# Crystals that contain lithium, band gaps

Calculated values, AM05 in Elk: band gaps for 10 crystals that contain lithium, one row per crystal. I used structures relaxed beforehand with PBEsol. The mean atomic mass is not a result of the calculations. It follows from the formula.

```
crystal       structure  band gap (eV)  mean atomic mass (u)
LiZnP      half-Heusler          1.218                    34
Li2CuBi         Heusler          0.000                    72
Li3P           P6_3/mmc          0.605                    13
LiAlGe     half-Heusler          0.000                    36
LiCu             P4/mmm          0.000                    35
Li2O              Pn-3m          2.814                    10
Li2S       antifluorite          3.321                    15
LiZr          CsCl type          0.000                    49
LiCl        zinc blende          6.125                    21
Li2CuAgS2         P-6m2          0.239                    42
```

The 3 crystals that contain copper have a mean band gap of 0.080 eV, the others one of 2.012 eV. The mean atomic mass and the band gap tend to move in opposite directions in this table, although a few rows break the pattern. LiCl and Li3P do not fit the trend: mean atomic mass 21 u against 13 u, yet band gap 6.125 eV against 0.605 eV, so the band gap of LiCl is larger.